Formation energy, density and mean nearest-neighbour distance across crystals that contain antimony

Each row is one of 16 crystals that contain antimony. The columns give formation energy, density and mean nearest-neighbour distance. Every value was calculated with PBE, using VASP 6.6.1.

```
crystal        structure  formation energy (eV/atom)  density (g/cm³)  mean nearest-neighbour distance (Å)
K4SbP2              Cmcm                      -0.359              2.4                                 3.05
Ag6SnSb             Pmm2                      -0.002              9.4                                 2.98
InAu4Sb            F-43m                      -0.011             13.5                                 2.98
InAu2SnSb2           R3m                      -0.074              9.2                                 2.89
Sr2Zr2Sb3Cl3        Amm2                      -1.151              4.4                                 2.84
InSbTe3               Cc                      -0.132              5.3                                 2.84
ScBiSb2Te3Se3         Pm                      -0.519              5.8                                 2.84
Ga2In5Sb7            R3m                      -0.118              5.4                                 2.80
GaIn5Sb5As            Cm                      -0.123              5.4                                 2.77
AlGa2InSb4          Pmm2                      -0.140              5.0                                 2.72
Al2GaInSb4            P1                      -0.141              4.8                                 2.71
In4SbAs2P           Amm2                      -0.179              5.2                                 2.66
GaInSbAs              Cm                      -0.180              5.3                                 2.60
Ga4Sb3P            P-43m                      -0.179              5.1                                 2.54
Ga2SbP             F-43m                      -0.208              4.8                                 2.48
Al5Sb2P3             R3m                      -0.358              3.2                                 2.44
```

At the top of the density range is InAu4Sb, with 13.5 g/cm³. At the bottom is K4SbP2, with 2.4 g/cm³. The trend is positive. A higher density usually comes with a higher formation energy. ScBiSb2Te3Se3 and AlGa2InSb4 form an exception. ScBiSb2Te3Se3 has a higher density (5.8 g/cm³ against 5.0 g/cm³). Its formation energy is lower all the same (-0.519 eV/atom against -0.140 eV/atom). Of the crystals listed, 5 contain phosphorus. On average, their density is 4.1 g/cm³. For the others it is 6.7 g/cm³.